Listed here are 8 crystals that contain selenium together with their band gaps. The values come from MS2 calculations run in GPAW 26.7.0. The crystal structures had been relaxed with r2SCAN+rVV10 before these calculations. The mean atomic mass is not a result of the calculations. It follows directly from the formula.

```
crystal    structure  mean atomic mass (u)  band gap (eV)
WMo3Te7Se         Pm                120.32          0.000
Ta3WTe7Se         Pm                141.57          0.000
GeSnSe4        P-3m1                 84.54          0.227
SnPbSeS        P-6m2                109.24          0.462
PtSnSe4         C2/m                104.95          0.515
Ge2TeSe       Pmc2_1                 87.96          0.631
Ge4Se3S           Pm                 69.94          1.076
Ge2SeS        Pmn2_1                 64.07          1.105
```

In most cases, a crystal whose mean atomic mass is higher has a smaller band gap. The trend does not hold for PtSnSe4 and GeSnSe4. Although PtSnSe4 has a higher mean atomic mass (104.95 u versus 84.54 u), its band gap is larger, at 0.515 eV compared with 0.227 eV. Taking only the 3 crystals that contain sulfur, the band gap averages 0.881 eV. The remaining crystals average 0.275 eV.